## Data on crystals that contain scandium: density and mean nearest-neighbour distance

This table collects calculated density and mean nearest-neighbour distance for 11 crystals that contain scandium, obtained with PET-OMAD-S as implemented in UPET 0.3.1. Unlike the other columns, the mean atomic mass follows from the formula alone and was not calculated.

```
crystal,structure,density (g/cm³),mean nearest-neighbour distance (Å),mean atomic mass (u)
ScZrGa2,Pmmm,6.3,2.90,68.9
ScAuGe,P4/nmm,8.2,2.75,104.9
ScAl2InSb4,Pmm2,4.6,2.71,87.6
ScC,rock salt,3.8,2.32,28.5
Y2Sc3In3N8,Cmm2,6.4,2.26,48.1
K2NaScF6,Fm-3m,2.8,2.23,26.0
Sc6AlInN8,Pmm2,4.9,2.19,32.7
Sc3AlInN5,I4mm,5.2,2.13,34.7
Sc2ZrPbO6,R32,6.4,2.05,48.4
ScAlIn2O6,R3,5.9,1.99,39.8
ScAl3N4,P3m1,3.3,1.91,22.7
```

Crystals with a higher mean atomic mass mostly have a higher density as well. This does not hold for ScAl2InSb4 and Y2Sc3In3N8. The mean atomic mass of ScAl2InSb4 is higher (87.6 u against 48.1 u), while its density is lower (4.6 g/cm³ against 6.4 g/cm³). Although its atoms are heavier, ScAl2InSb4 is the less dense of the two because they take up more room, 31.822 Å³ per atom against 12.506 Å³ for Y2Sc3In3N8. At 8.2 g/cm³, the density of ScAuGe is the highest in the table, while K2NaScF6 has the lowest, 2.8 g/cm³.